## Calculated minimum direct gap and effective hole mass for a set of crystals that contain gallium

Calculations with GPAW at the PBEsol level supply the minimum direct gap and effective hole mass of the 10 crystals that contain gallium assembled in the table. Structural relaxation preceded the calculations and was performed with PBE. Only the mean atomic mass is independent of the calculations, being determined by the formula alone.

```
crystal,minimum direct gap (eV),mean atomic mass (u),hole mass (mₑ)
YSc2GaN4 (P4mm),0.4,38.07,0.353
AlGa2As3 (R3),0.5,65.20,0.110
ScAl2GaN4 (P4mm),0.7,28.08,0.307
Ga2AsP (R3m),0.7,61.34,0.115
AlGa2As2P (Imm2),0.9,57.87,0.149
AlGa4P5 (I-4),1.9,46.07,0.226
ScGa2InO6 (P-3m1),2.0,39.52,2.059
LuGa3O6 (R3),2.6,48.01,2.447
ScGa3O6 (R3),3.1,35.01,2.164
Al5GaN6 (P31m),3.6,24.06,0.623
```

The data suggest that the minimum direct gap is generally larger in crystals whose effective hole mass is larger. A counterexample is provided by YSc2GaN4, whose effective hole mass is larger than that of AlGa2As2P (0.353 mₑ against 0.149 mₑ) while its minimum direct gap is smaller (0.4 eV against 0.9 eV).